We calculated the minimum direct gap, mean nearest-neighbour distance and density of 14 crystals that contain oxygen with rVV10 in the unnamed plane-wave code, and the results are listed below.

| crystal | structure | minimum direct gap (eV) | mean nearest-neighbour distance (Å) | density (g/cm³) |
|---|---|---|---|---|
| H4CN2O | P2_12_12 | 5.058 | 1.084 | 1.487 |
| H4CN2O | Pnma | 4.892 | 1.086 | 1.537 |
| TiO2 | Fd-3m | 3.230 | 1.823 | 1.778 |
| MgZn2Ge3O6 | P3m1 | 0.748 | 2.033 | 4.388 |
| Cr3WO12 | Pm | 1.337 | 1.689 | 4.530 |
| MoO3 | Pnma | 2.701 | 1.777 | 4.624 |
| MgZnSn2O4 | P4/nmm | 1.635 | 2.088 | 5.218 |
| HfTi2GeO8 | Pmm2 | 1.859 | 1.914 | 5.768 |
| Sr2HfTiO6 | Amm2 | 3.044 | 2.092 | 6.110 |
| CdSnO2 | Cm | 1.563 | 2.203 | 6.573 |
| Pb3TeO6 | Cmcm | 0.875 | 2.092 | 6.740 |
| ZnPbO2 | Pmma | 0.825 | 2.120 | 6.926 |
| PbTiO3 | P4mm | 2.785 | 2.008 | 7.388 |
| SnPb5O6 | Pm | 1.598 | 2.297 | 8.470 |

The density ranges from 1.487 g/cm³ for H4CN2O (P2_12_12) up to 8.470 g/cm³ for SnPb5O6. A higher density mostly goes with a larger mean nearest-neighbour distance here, although the trend is not strict. Not every crystal fits, though. PbTiO3 has a higher density than Sr2HfTiO6 (7.388 g/cm³ against 6.110 g/cm³), yet a smaller mean nearest-neighbour distance (2.008 Å against 2.092 Å). If we split the table, the 4 crystals that contain lead come to a mean density of 7.381 g/cm³, against 4.201 g/cm³ for all others.